## Calculated density, formation energy and volume per atom of crystals that contain bismuth

For 9 crystals that contain bismuth, we calculated density, formation energy and volume per atom with PBEsol, using VASP. The results are given in the following table. Note on the table: the mean atomic mass follows from the formula and is not an output of the calculations.

```json
[
  {"crystal": "Mg2Bi2O7", "structure": "C2/m", "density (g/cm³)": 5.9, "formation energy (eV/atom)": -1.4454, "volume per atom (Å³)": 14.80, "mean atomic mass (u)": 53},
  {"crystal": "LuScBiP", "structure": "P2_1/m", "density (g/cm³)": 8.3, "formation energy (eV/atom)": -1.1215, "volume per atom (Å³)": 22.90, "mean atomic mass (u)": 115},
  {"crystal": "BiSbTe3", "structure": "C2", "density (g/cm³)": 7.3, "formation energy (eV/atom)": -0.0552, "volume per atom (Å³)": 32.32, "mean atomic mass (u)": 143},
  {"crystal": "In3Au8Pd4Bi", "structure": "I4/mmm", "density (g/cm³)": 15.1, "formation energy (eV/atom)": -0.2239, "volume per atom (Å³)": 17.52, "mean atomic mass (u)": 160},
  {"crystal": "V2CuBiO7", "structure": "C2", "density (g/cm³)": 5.5, "formation energy (eV/atom)": -1.8944, "volume per atom (Å³)": 13.28, "mean atomic mass (u)": 44},
  {"crystal": "BaSrHgBi2", "structure": "P3m1", "density (g/cm³)": 7.7, "formation energy (eV/atom)": -0.6944, "volume per atom (Å³)": 36.36, "mean atomic mass (u)": 169},
  {"crystal": "Zr2GaBi", "structure": "Amm2", "density (g/cm³)": 8.9, "formation energy (eV/atom)": -0.4214, "volume per atom (Å³)": 21.46, "mean atomic mass (u)": 115},
  {"crystal": "AlGa3Bi3P", "structure": "Pmm2", "density (g/cm³)": 6.5, "formation energy (eV/atom)": 0.0008, "volume per atom (Å³)": 28.44, "mean atomic mass (u)": 112},
  {"crystal": "SnBi2Te4", "structure": "I-4m2", "density (g/cm³)": 7.3, "formation energy (eV/atom)": -0.1273, "volume per atom (Å³)": 34.17, "mean atomic mass (u)": 150}
]
```

The largest volume per atom in the table belongs to BaSrHgBi2, at 36.36 Å³, and the smallest to V2CuBiO7, at 13.28 Å³. There is a general tendency for the mean atomic mass to be higher in crystals whose volume per atom is larger. Not every pair follows the rule. For AlGa3Bi3P the volume per atom is 28.44 Å³ and for In3Au8Pd4Bi it is 17.52 Å³, yet the mean atomic mass of AlGa3Bi3P (112 u) is lower than that of In3Au8Pd4Bi (160 u).